### Results for crystals of space group P4/mmm that contain tungsten: electron mean free path at 300 K and Young's modulus

I ran PBEsol calculations in the unnamed plane-wave code for 9 crystals of space group P4/mmm that contain tungsten, and the table gives the resulting electron mean free path at 300 K and Young's modulus.

| crystal | electron mean free path at 300 K (nm) | Young's modulus (GPa) |
|---|---|---|
| AlCo2W | 16.2 | 364.69 |
| ZrAl6W | 6.6 | 223.60 |
| PtWMo2 | 5.1 | 341.99 |
| Ta2WMo3 | 20.3 | 300.25 |
| W3Mo | 15.6 | 385.53 |
| AlIr2W | 30.4 | 438.81 |
| Al5RhW2 | 2.9 | 198.88 |
| AlRh2W | 23.3 | 375.56 |
| TiAl6W | 7.9 | 234.19 |

AlIr2W had the highest Young's modulus in the table (438.81 GPa), and Al5RhW2 had the lowest Young's modulus (198.88 GPa). There was a general tendency for a higher Young's modulus to go with a longer electron mean free path at 300 K. PtWMo2 and TiAl6W did not fit this. The Young's modulus of PtWMo2 was higher (341.99 GPa against 234.19 GPa), but its electron mean free path at 300 K was shorter, 5.1 nm against 7.9 nm. With only one element replaced by the next one down its group, the Young's modulus went up each time (AlCo2W 364.69 GPa, AlRh2W 375.56 GPa, AlIr2W 438.81 GPa).